Computed formation energy and maximum atomic spin moment, crystals of space group P1 that contain oxygen

The formation energy and maximum atomic spin moment shown here were calculated for 13 crystals of space group P1 that contain oxygen with VASP at the PBE+U level.

| crystal | formation energy (eV/atom) | max. spin moment of an atom (μB) |
|---|---|---|
| Sr2YV3O9 | −2.995 | 1.80 |
| Ti2MnCrO6 | −2.913 | 4.57 |
| Ti2CrFeO6 | −2.802 | 3.72 |
| KMnSiO4 | −2.523 | 3.81 |
| SrV2Cr2O8 | −2.516 | 3.02 |
| KVS2O7 | −2.112 | 1.90 |
| Li6Mn5O10 | −2.104 | 4.58 |
| K2Cr2Ge2O7 | −1.984 | 3.70 |
| Li4Fe5Sb3O16 | −1.916 | 4.30 |
| SrCo2Sn2O8 | −1.825 | 3.02 |
| Na8VO6 | −1.803 | 0.97 |
| Fe6MoO12 | −1.712 | 4.28 |
| Na8Li6Fe2O9 | −1.671 | 3.67 |

The highest formation energy belongs to Na8Li6Fe2O9 with −1.671 eV/atom, the lowest formation energy to Sr2YV3O9 with −2.995 eV/atom. Knowing the maximum atomic spin moment of a crystal in this table says little about its formation energy. With maximum atomic spin moments of 3.72 μB and 3.70 μB, Ti2CrFeO6 and K2Cr2Ge2O7 are close in maximum atomic spin moment. Their formation energies, −2.802 eV/atom and −1.984 eV/atom, differ clearly. The 4 crystals that contain chromium have a mean formation energy of −2.554 eV/atom, the others one of −2.073 eV/atom.